The table lists the maximum zone-centre phonon frequency without LO shift and volume per atom of 8 crystals of three elements, calculated with PBE+SOC in the unnamed plane-wave code.

```json
[
  {"crystal": "CsNaTe", "structure": "P4/nmm", "max. phonon at Γ, no LO shift (cm⁻¹)": 177, "volume per atom (Å³)": 45.747},
  {"crystal": "Zn2SeS", "structure": "P3m1", "max. phonon at Γ, no LO shift (cm⁻¹)": 285, "volume per atom (Å³)": 21.841},
  {"crystal": "Cd2SeS", "structure": "P3m1", "max. phonon at Γ, no LO shift (cm⁻¹)": 246, "volume per atom (Å³)": 27.829},
  {"crystal": "NaCuTe", "structure": "P4/nmm", "max. phonon at Γ, no LO shift (cm⁻¹)": 157, "volume per atom (Å³)": 23.148},
  {"crystal": "NaLiTe", "structure": "P4/nmm", "max. phonon at Γ, no LO shift (cm⁻¹)": 348, "volume per atom (Å³)": 25.335},
  {"crystal": "NaAgTe", "structure": "P4/nmm", "max. phonon at Γ, no LO shift (cm⁻¹)": 135, "volume per atom (Å³)": 26.243},
  {"crystal": "NaAuTe", "structure": "P4/nmm", "max. phonon at Γ, no LO shift (cm⁻¹)": 144, "volume per atom (Å³)": 25.771},
  {"crystal": "Ca2SeS", "structure": "P-6m2", "max. phonon at Γ, no LO shift (cm⁻¹)": 220, "volume per atom (Å³)": 30.342}
]
```

The volume per atom of CsNaTe, 45.747 Å³, is the largest volume per atom in the set. At the other end lies Zn2SeS, with 21.841 Å³. No clear relation between maximum zone-centre phonon frequency without LO shift and volume per atom is apparent in this table. The volume per atom does not change monotonically along NaCuTe 23.148 Å³, NaAgTe 26.243 Å³, NaAuTe 25.771 Å³, although only one element is replaced by the next one down its group.